## Fluorine-doped crystals that contain oxygen: distance to the site's neighbours, change in volume per atom and maximum gap near the Fermi level

Ran 8 fluorine-doped crystals that contain oxygen in the unnamed code with r2SCAN. The table lists the resulting distance to the site's neighbours, change in volume per atom and maximum gap near the Fermi level.

| crystal | crystal structure | defect | mean distance to neighbours (Å) | change in volume (%) | max. gap near the Fermi level (eV) |
|---|---|---|---|---|---|
| LuScSi2O7 | C2 | F-doped, cell of 33 atoms | 1.68 | 1.666 | 4.943 |
| SiO2 | P4_2/mnm | F-doped, cell of 24 atoms | 1.99 | 4.530 | 4.905 |
| ZrO2 | rutile | F-doped, cell of 24 atoms | 2.29 | 1.162 | 4.246 |
| MgZnGe2O6 | R3 | F-doped, cell of 40 atoms | 2.11 | 2.409 | 3.441 |
| TiO2 | Pnnm | F-doped, −1.5% biaxial strain in the (100) plane, cell of 48 atoms | 2.12 | 0.418 | 2.333 |
| KNbO3 | Amm2 | F-doped, cell of 40 atoms | 2.23 | −0.666 | 2.044 |
| La2O3 | P6/mmm | F-doped, cell of 30 atoms | 2.56 | 0.152 | 1.955 |
| VAg3O4 | C2/c | F-doped, cell of 32 atoms | 1.83 | 1.424 | 0.905 |

F-doped SiO2 has the largest change in volume per atom in the table, 4.530 %. F-doped KNbO3 has the smallest, −0.666 %. Crystals with a larger change in volume per atom mostly have a smaller distance to the site's neighbours. Not without exceptions. One case that does not fit: F-doped SiO2 against F-doped LuScSi2O7. The change in volume per atom of F-doped SiO2 is larger (4.530 % against 1.666 %). Its distance to the site's neighbours is larger (1.99 Å against 1.68 Å).